### Calculated electron affinity, minimum direct gap and ionisation energy for films with (110) faces

Below you will find 11 films with (110) faces with their electron affinity, minimum direct gap and ionisation energy, all of them computed with r2SCAN+rVV10 in VASP. The structures used here come from an earlier relaxation with PBEsol, not with the method used for these values.

| crystal | crystal structure | film | electron affinity (eV) | minimum direct gap (eV) | ionisation energy (eV) |
|---|---|---|---|---|---|
| GaBi(110) | zinc blende | 9.0 Å | 3.96 | 0.4 | 4.191 |
| ReMoTe2S2(110) | Imm2 | 10.0 Å | 4.57 | 0.4 | 4.775 |
| Sn4PbSe5(110) | I4/mmm | 12.0 Å | 3.52 | 0.6 | 4.120 |
| InTe(110) | C2/m | 8.3 Å | 4.76 | 1.1 | 5.387 |
| InP(110) | zinc blende | 16.6 Å | 4.04 | 1.4 | 5.431 |
| AgCl(110) | rock salt | 9.6 Å | 4.31 | 1.4 | 5.628 |
| PbTe(110) | rock salt | 4.6 Å | 3.54 | 1.4 | 4.824 |
| SnSe2(110) | I-42d | 8.2 Å | 4.76 | 1.4 | 6.202 |
| TiO2(110) | rutile | 13.0 Å | 5.34 | 2.5 | 7.804 |
| MgO(110) | rock salt | 13.4 Å | 2.25 | 2.6 | 4.872 |
| CsCl(110) | rock salt | 9.8 Å | 0.82 | 5.0 | 5.808 |

- The lowest ionisation energy belongs to Sn4PbSe5(110), at 4.120 eV. The highest belongs to TiO2(110), at 7.804 eV.
- As a rule, a larger minimum direct gap goes with a higher ionisation energy in this table, with some exceptions.
- Compare MgO(110) and SnSe2(110): the minimum direct gap is larger for MgO(110) (2.6 eV, against 1.4 eV), but the ionisation energy is lower (4.872 eV, against 6.202 eV).